Calculated values of the lattice parameter a and density are presented for 12 crystals with the Heusler structure. The calculations were carried out with UPET 0.3.1 at the PET-OMat-S level. Unlike the other columns, the mean atomic mass is determined by the formula and not by calculation.

| crystal | a (Å) | mean atomic mass (u) | density (g/cm³) |
|---|---|---|---|
| Lu2NiIr | 6.6510 | 150.21 | 13.56 |
| MnTlNi2 | 6.1191 | 94.18 | 10.92 |
| LiGdHg2 | 7.1767 | 141.34 | 10.16 |
| TiInNi2 | 6.1183 | 70.02 | 8.12 |
| ErYCu2 | 6.8976 | 95.81 | 7.76 |
| TiGaNi2 | 5.8819 | 58.74 | 7.67 |
| ScInNi2 | 6.2709 | 69.29 | 7.47 |
| TiFe2Si | 5.6852 | 46.91 | 6.78 |
| BeCo2Si | 5.3586 | 38.74 | 6.69 |
| MgZn2Ag | 6.4362 | 65.73 | 6.55 |
| Li2AgGe | 6.2575 | 48.59 | 5.27 |
| Li2MgPb | 6.7873 | 61.35 | 5.21 |

Across the table, the lattice parameter a spans from 5.3586 Å in BeCo2Si up to 7.1767 Å in LiGdHg2. On the whole, the data show a positive tendency, with a higher mean atomic mass mostly found alongside a larger lattice parameter a. Li2MgPb and MnTlNi2 run counter to this tendency. The lattice parameter a of Li2MgPb (6.7873 Å) exceeds that of MnTlNi2 (6.1191 Å), whereas the mean atomic mass of Li2MgPb (61.35 u) is lower than that of MnTlNi2 (94.18 u). Among the 3 crystals that contain lithium, the mean lattice parameter a is 6.7405 Å. The remaining crystals have a mean of 6.1576 Å.